**Calculated layer spacing, mean nearest-neighbour distance, work function and band gap for sheets that contain sulfur**

The numbers in this table are calculated, not measured: layer spacing, mean nearest-neighbour distance, work function and band gap for 9 sheets that contain sulfur, from optB88-vdW runs in CP2K.

| crystal | form | layer spacing (Å) | mean nearest-neighbour distance (Å) | work function (eV) | band gap (eV) |
|---|---|---|---|---|---|
| NbS2 | 2 layers | 6.07 | 2.49 | 6.356 | 0.0 |
| ZrSnS4 | 3 layers | 5.81 | 2.58 | 6.656 | 0.0 |
| TaWS4 | 2 layers | 6.12 | 2.44 | 6.099 | 0.0 |
| TaS2 | 4 layers | 5.90 | 2.48 | 5.262 | 0.0 |
| TaSnS4 | 3 layers | 5.72 | 2.49 | 5.925 | 0.0 |
| Nb2PdS6 | 2 layers | 5.90 | 2.43 | 5.904 | 0.0 |
| NbWS4 | 2 layers | 6.07 | 2.43 | 6.083 | 0.0 |
| ZrNbTe2S2 | 2 layers | 6.59 | 2.63 | 4.963 | 0.0 |
| VWS4 | 2 layers | 6.09 | 2.38 | 5.964 | 0.0 |

The layer spacing of ZrNbTe2S2 is largest in the table at 6.59 Å, while that of TaSnS4 is smallest at 5.72 Å. There is no obvious pattern linking work function to layer spacing among these crystals. The 4 crystals that contain niobium have a mean layer spacing of 6.16 Å. For the others the mean is 5.93 Å.